Calculations with rVV10 in VASP give the band gap and energy above the bulk for the 9 sheets that contain silicon in the table below.

| crystal | form | band gap (eV) | energy above the bulk (J/m²) |
|---|---|---|---|
| In2SiS3 | 2 layers | 1.87 | 0.457 |
| SiS2 | 2 layers | 1.34 | 0.398 |
| SiTe2 | 2 layers | 0.79 | 0.370 |
| Cr2SiGeSe6 | 2 layers | 0.75 | 0.399 |
| CrSiTe3 | 3 layers | 0.53 | 0.390 |
| SiS | single layer | 0.43 | 0.321 |
| Cr2SiGeTe6 | 2 layers | 0.42 | 0.391 |
| MgSiTe3 | 3 layers | 0.00 | 0.396 |
| Si6GeSn2PbC6 | 2 layers | 0.00 | 0.446 |

For these crystals, the band gap does not rise or fall in any regular way with the energy above the bulk. Take Cr2SiGeSe6 and MgSiTe3: their energies above the bulk (0.399 J/m² and 0.396 J/m²) are close, while their band gaps (0.75 eV and 0.00 eV) are clearly apart.